Below are the effective hole mass and minimum direct gap of 11 crystals that contain aluminium. All values come from calculations with rSCAN in VASP 6.6.1.

| crystal | structure | hole mass (mₑ) | minimum direct gap (eV) |
|---|---|---|---|
| Al4As3P | Amm2 | 0.28 | 1.744 |
| Sc3Al2BN6 | P3m1 | 1.81 | 3.040 |
| AlGa2P3 | I-4m2 | 0.27 | 2.074 |
| Y3Al2BN6 | P3m1 | 2.09 | 2.301 |
| AlIn2N3 | P3m1 | 0.37 | 0.736 |
| GaAlN2 | P3m1 | 0.70 | 3.421 |
| AlP | zinc blende | 0.36 | 3.904 |
| VAlO4 | Cmmm | 1.68 | 0.447 |
| Ca2TaAlO6 | P4/mmm | 1.22 | 2.662 |
| ScAlO3 | R3c | 1.13 | 5.344 |
| Al4As3P | Cm | 0.29 | 2.074 |

Of all entries, Y3Al2BN6 shows the largest effective hole mass and AlGa2P3 the smallest, with 2.09 mₑ and 0.27 mₑ respectively. In this table, the effective hole mass and the minimum direct gap show no clear relation. On average, the effective hole mass is 0.30 mₑ for the 4 crystals that contain phosphorus and 1.29 mₑ for the rest.